**Calculated effective electron mass, effective hole mass and minimum direct gap of crystals that contain oxygen**

For this exercise I calculated the effective electron mass, effective hole mass and minimum direct gap of 6 crystals that contain oxygen with PBEsol, running Quantum ESPRESSO, and collected the results in the table below. All calculations start from structures relaxed with another method, PBE. The formula alone fixes the mean atomic mass, so this column does not depend on the calculations.

```
crystal    structure  mean atomic mass (u)  electron mass (mₑ)  hole mass (mₑ)  minimum direct gap (eV)
ScInCu2O4      P-31m                 43.86               0.630             2.5                      1.2
BaZrAl2O6       Imm2                 37.85               1.502             1.2                      3.3
Ga2O3           R-3c                 37.49               0.207             1.4                      2.5
ZrPbSeO2      P4/mmm                 81.88               0.135             0.2                      1.1
LaHfTaO6        P312                 66.04               1.641             2.1                      4.3
ZrGeO4          Cmmm                 37.98               0.350             1.7                      1.2
```

A larger effective electron mass tends to come with a larger minimum direct gap here, although the pattern is not strict. Compare ScInCu2O4 with Ga2O3: with effective electron mass values of 0.630 mₑ and 0.207 mₑ, the effective electron mass of ScInCu2O4 is larger. Its minimum direct gap, however, is smaller, at 1.2 eV against 2.5 eV. The largest minimum direct gap in the table belongs to LaHfTaO6 (4.3 eV), the smallest to ZrPbSeO2 (1.1 eV). These results do not show that every crystal here can be made, and a few exist only on paper.